# Surface energy and mean nearest-neighbour distance of films that contain tantalum

The workflow computed surface energy and mean nearest-neighbour distance for 6 films that contain tantalum. It used PET-OMAD-S as the method and UPET as the program. The results are collected in the following table.

| crystal | crystal structure | film | surface energy (J/m²) | mean nearest-neighbour distance (Å) |
|---|---|---|---|---|
| Ta2AsP(010) | Imm2 | 8.5 Å | 2.70 | 2.5113 |
| TaNbAsP(010) | Imm2 | 6.9 Å | 2.59 | 2.4983 |
| TiTa2Si6(001) | C222 | 13.1 Å | 2.35 | 2.5403 |
| Ta5WC6(010) | Cmmm | 13.4 Å | 1.50 | 2.1518 |
| TaMo2SbN2(110) | P4mm | 4.4 Å | 1.09 | 2.0329 |
| TaVO5(100) | Pmn2_1 | 7.5 Å | 0.44 | 1.7579 |

The mean nearest-neighbour distance is largest for TiTa2Si6(001) (2.5403 Å) and smallest for TaVO5(100) (1.7579 Å). Crystals with a larger mean nearest-neighbour distance mostly have a higher surface energy as well. The tendency does not hold for every pair. For TiTa2Si6(001), the mean nearest-neighbour distance is larger than for Ta2AsP(010) (2.5403 Å and 2.5113 Å), but the surface energy is lower (2.35 J/m² and 2.70 J/m²).